# Point defects in crystals that contain silicon and their distance to the site's neighbours, maximum gap near the Fermi level and change in volume per atom

The table lists the distance to the site's neighbours, maximum gap near the Fermi level and change in volume per atom of 13 point defects in crystals that contain silicon. All values were calculated with PBEsol in VASP.

| crystal | crystal structure | defect | mean distance to neighbours (Å) | max. gap near the Fermi level (eV) | change in volume (%) |
|---|---|---|---|---|---|
| Ni2SiO4 | spinel | Sn-doped, cell of 28 atoms | 1.98 | 0.324 | 4.76 |
| Li2Si2O5 | Ccc2 | 12.5% Cd | 2.37 | 3.396 | 3.56 |
| Si2GeSnO8 | Cmmm | Sb-doped, cell of 48 atoms | 2.05 | 1.818 | 2.85 |
| ZrHfSi2O8 | I-4m2 | 25% Ga | 1.81 | 5.086 | 2.81 |
| SiGeN2O | P2_1 | 16.7% As | 2.33 | 1.874 | 2.57 |
| SiO2 | P3_221 | 16.7% N | 1.70 | 4.096 | 2.35 |
| Mg2SiGeN4 | Pc | C-doped, cell of 32 atoms | 2.00 | 2.338 | 1.20 |
| SrSi6N8 | Imm2 | C-doped, cell of 30 atoms | 1.81 | 2.319 | 1.18 |
| ZnCu2SiSe4 | I-4 | Ga-doped, cell of 32 atoms | 2.41 | 0.625 | 0.60 |
| Si5Sn | I-4m2 | Bi-doped, cell of 30 atoms | 2.65 | 0.211 | 0.39 |
| ZnHgSiSe4 | I-4 | Al-doped, cell of 35 atoms | 2.41 | 1.017 | 0.38 |
| Si4Sn | C2/m | Sb-doped, cell of 30 atoms | 2.61 | 0.245 | -0.29 |
| Si3Ge5Sn2 | C2 | 6.67% C | 2.12 | 0.343 | -4.16 |

The maximum gap near the Fermi level is largest for ZrHfSi2O8 with 25% Ga, 5.086 eV, and smallest for Bi-doped Si5Sn, 0.211 eV. There is a negative tendency. Where the distance to the site's neighbours is larger, the maximum gap near the Fermi level is mostly smaller. An exception: Li2Si2O5 with 12.5% Cd has a larger distance to the site's neighbours than Sn-doped Ni2SiO4 (2.37 Å against 1.98 Å). Its maximum gap near the Fermi level is larger all the same (3.396 eV against 0.324 eV). Same distance to the site's neighbours, nearly: 1.98 Å for Sn-doped Ni2SiO4, 2.00 Å for C-doped Mg2SiGeN4. The maximum gap near the Fermi level, however, is 0.324 eV and 2.338 eV.